Calculated density and volume per atom of crystals with the rock-salt structure

This table collects the density and volume per atom of 10 crystals with the rock-salt structure. The values come from PBE+D4 calculations carried out in the unnamed plane-wave code. The mean atomic mass is not a computed result. It follows from the chemical formula.

| crystal | density (g/cm³) | mean atomic mass (u) | volume per atom (Å³) |
|---|---|---|---|
| BiTe | 8.51 | 168 | 32.84 |
| WGe | 12.74 | 128 | 16.72 |
| TaN | 15.26 | 97 | 10.61 |
| TaC | 14.49 | 96 | 11.06 |
| CdSe | 7.02 | 96 | 22.63 |
| RbBr | 3.31 | 83 | 41.53 |
| NaI | 3.79 | 75 | 32.88 |
| KBr | 2.74 | 60 | 36.01 |
| NbC | 7.86 | 52 | 11.08 |
| ScS | 3.73 | 39 | 17.13 |

Crystals with a larger volume per atom tend to have a lower density. The trend does not hold for BiTe against ScS. Although BiTe has a larger volume per atom, 32.84 Å³ compared with 17.13 Å³, its density of 8.51 g/cm³ is higher than the 3.73 g/cm³ of ScS. With a mean atomic mass of 168 u against 39 u for ScS, BiTe is the denser of the two. Its larger volume per atom does not offset this. Density is the ratio of mean atomic mass to volume per atom.